### Crystals of space group I-4m2 that contain selenium: volume per atom, density and band gap

Calculations with PBE, run in VASP 6.6.1, provide the volume per atom, density and band gap of the 11 crystals of space group I-4m2 that contain selenium in the table below. The mean atomic mass in the table follows from the formula rather than from the calculations.

| crystal | volume per atom (Å³) | mean atomic mass (u) | density (g/cm³) | band gap (eV) |
|---|---|---|---|---|
| Mn3SeS2 | 23.6 | 51 | 3.61 | 0.000 |
| ScBSe3 | 20.8 | 59 | 4.68 | 0.000 |
| Ge4TeSeS2 | 22.7 | 70 | 5.14 | 0.000 |
| Zn5TeSe4 | 24.7 | 77 | 5.17 | 0.910 |
| GaInGeSe4 | 24.0 | 82 | 5.67 | 0.000 |
| Cd4TeSeS2 | 23.6 | 90 | 6.33 | 0.000 |
| Cd5Se4S | 29.0 | 91 | 5.21 | 0.561 |
| Cd5TeSe2S2 | 29.4 | 91 | 5.14 | 0.420 |
| Sn4TeSeS2 | 27.9 | 93 | 5.55 | 0.000 |
| GeBi2Te2Se2 | 31.8 | 129 | 6.74 | 0.000 |
| CdHgTeSe | 33.5 | 130 | 6.44 | 0.000 |

The smallest volume per atom belongs to ScBSe3 (20.8 Å³), the largest volume per atom to CdHgTeSe (33.5 Å³). When we move to crystals whose mean atomic mass is higher, the volume per atom mostly becomes larger too. The tendency does not hold for Cd4TeSeS2 and Zn5TeSe4. Although Cd4TeSeS2 has a higher mean atomic mass (90 u against 77 u), its volume per atom is smaller than that of Zn5TeSe4 (23.6 Å³ against 24.7 Å³). Crystals that contain cadmium, 4 in this table, reach a mean volume per atom of 28.9 Å³, while the others average 25.1 Å³. Compare Cd4TeSeS2 and Cd5TeSe2S2: the mean atomic mass is 90 u and 91 u, nearly equal, while the volume per atom is 23.6 Å³ and 29.4 Å³.